# Tantalum-doped crystals: maximum gap near the Fermi level and substitution energy

The table below lists the maximum gap near the Fermi level and substitution energy of 7 tantalum-doped crystals, all calculated with PBE+D3(BJ) in VASP 6.6.1.

```
crystal   crystal structure                      defect  max. gap near the Fermi level (eV)  substitution energy (eV)
WS2                P6_3/mmc  Ta-doped, cell of 24 atoms                               0.719                    −0.636
W4Se3S5                P3m1  Ta-doped, cell of 36 atoms                               0.306                    −0.612
WMoSe2S2              P-6m2  Ta-doped, cell of 24 atoms                               0.325                    −0.448
WMoTeSe3               P3m1  Ta-doped, cell of 24 atoms                               0.438                    −0.538
WMoSeS3                P3m1  Ta-doped, cell of 24 atoms                               0.636                    −0.648
ZrSnSe3S                 Cm  Ta-doped, cell of 36 atoms                               0.247                     1.821
MoS2               P6_3/mmc  Ta-doped, cell of 24 atoms                               0.555                    −0.454
```

- The largest maximum gap near the Fermi level in the table belongs to Ta-doped WS2, at 0.719 eV, and the smallest to Ta-doped ZrSnSe3S, at 0.247 eV.
- There is a tendency, rather than a strict rule, for a larger maximum gap near the Fermi level to accompany a lower substitution energy.
- Compare Ta-doped MoS2 with Ta-doped W4Se3S5. The maximum gap near the Fermi level is 0.555 eV for Ta-doped MoS2 and 0.306 eV for Ta-doped W4Se3S5, so Ta-doped MoS2 has the larger maximum gap near the Fermi level, but its substitution energy is higher: −0.454 eV against −0.612 eV.